Calculated substitution energy and density of states near the Fermi level are tabulated for 8 point defects in crystals that contain boron. Calculations were done with LDA in the unnamed plane-wave code.

| crystal | crystal structure | defect | substitution energy (eV) | DOS within 0.4 eV of the Fermi level (states/eV per atom) |
|---|---|---|---|---|
| Al2InBSb4 | R3m | Be-doped, cell of 32 atoms | -1.8 | 0.10 |
| Ru3OsB8 | Amm2 | Mn-doped, cell of 36 atoms | -0.5 | 0.22 |
| HfB2 | P6/mmm | Ti-doped, cell of 24 atoms | 0.1 | 0.11 |
| FeCoNi2B4 | Pm | Mn-doped, cell of 32 atoms | 0.1 | 0.41 |
| Ga3BSbP3 | Pmm2 | Si-doped, cell of 32 atoms | 0.4 | 0.08 |
| GdCo3B2 | P6/mmm | C-doped, cell of 36 atoms | 0.9 | 0.52 |
| Co2B | I4/mcm | Al-doped, cell of 24 atoms | 1.7 | 1.13 |
| YRu3B2 | Cmmm | Sr-doped, −1.6% biaxial strain in the (10-10) plane, cell of 36 atoms | 1.8 | 0.64 |

Where the substitution energy is higher, the density of states near the Fermi level is usually higher as well. The trend is not followed by Si-doped Ga3BSbP3 and Mn-doped Ru3OsB8. The substitution energy of Si-doped Ga3BSbP3 is higher (0.4 eV, against -0.5 eV for Mn-doped Ru3OsB8), while the density of states near the Fermi level of Si-doped Ga3BSbP3, at 0.08 states/eV per atom, is lower than the 0.22 states/eV per atom of Mn-doped Ru3OsB8. Sr-doped YRu3B2 has the highest substitution energy in the table, at 1.8 eV. Be-doped Al2InBSb4 has the lowest, at -1.8 eV.

The defects are neutral. Their energies are for atoms exchanged with the pure elements.